Gap between filled and empty levels and defect formation energy of 7 oxygen vacancies, from PBEsol calculations in VASP.

| crystal | crystal structure | defect | gap between filled and empty levels (eV) | defect formation energy (eV) |
|---|---|---|---|---|
| AlGaO3 | Cm | O vacancy (next to 1 Al and 3 Ga), cell of 29 atoms | 2.718 | 5.00 |
| SiCO4 | P2 | O vacancy (site 3 of 6), cell of 35 atoms | 3.669 | 4.96 |
| TaNbAl2O8 | Cm | O vacancy (site 4 of 8), cell of 35 atoms | 0.894 | 6.36 |
| GeO2 | Pbcn | O vacancy, cell of 23 atoms | 1.539 | 1.81 |
| P2O5 | Fdd2 | O vacancy (site 2 of 3), cell of 41 atoms | 3.801 | 1.54 |
| La3YO6 | P3m1 | O vacancy (site 4 of 6), cell of 29 atoms | 0.764 | 6.53 |
| Al4SnO8 | C2/m | O vacancy (next to 3 Al), cell of 25 atoms | 2.589 | 6.41 |

Where gap between filled and empty levels is larger, defect formation energy is mostly lower. An exception is the O vacancy in AlGaO3: its gap between filled and empty levels is larger than that of the O vacancy in GeO2 (2.718 eV against 1.539 eV), yet its defect formation energy is higher (5.00 eV against 1.81 eV). Of all entries, the O vacancy in P2O5 has the largest gap between filled and empty levels and the O vacancy in La3YO6 the smallest gap between filled and empty levels, with 3.801 eV and 0.764 eV. Defect energies are for neutral defects, with atoms exchanged with the pure elements.